The following 11 crystals that contain bromine were calculated with rev-vdW-DF2 in VASP 6.6.1, and the table gives their volume per atom, band gap and elastic constant C33.

```
crystal	structure	volume per atom (Å³)	band gap (eV)	C33 (GPa)
SnIBr	P3m1	37.2	1.838	19.4
TeBr2	rutile	40.6	0.642	34.2
CdIBr	P3m1	32.6	1.961	21.4
GeIBr	P3m1	32.4	2.050	22.5
MnBr2	R-3m	26.5	1.213	26.0
BaIBr	P3m1	45.6	3.709	10.5
SnBr2	CdI2 type	34.0	1.797	18.9
SrIBr	P3m1	40.6	3.872	14.9
CoBr2	CdI2 type	23.7	0.000	28.7
PbIBr	P3m1	38.7	2.284	18.1
ZrPbBr6	P312	34.6	2.551	19.5
```

The band gap and the elastic constant C33 broadly move in opposite directions: a larger band gap usually comes with a lower elastic constant C33. The tendency does not hold for GeIBr compared with SnBr2. With a larger band gap (2.050 eV, against 1.797 eV for SnBr2), GeIBr has a higher elastic constant C33, 22.5 GPa against 18.9 GPa. In this table the elastic constant C33 is highest for TeBr2 and lowest for BaIBr, with values of 34.2 GPa and 10.5 GPa.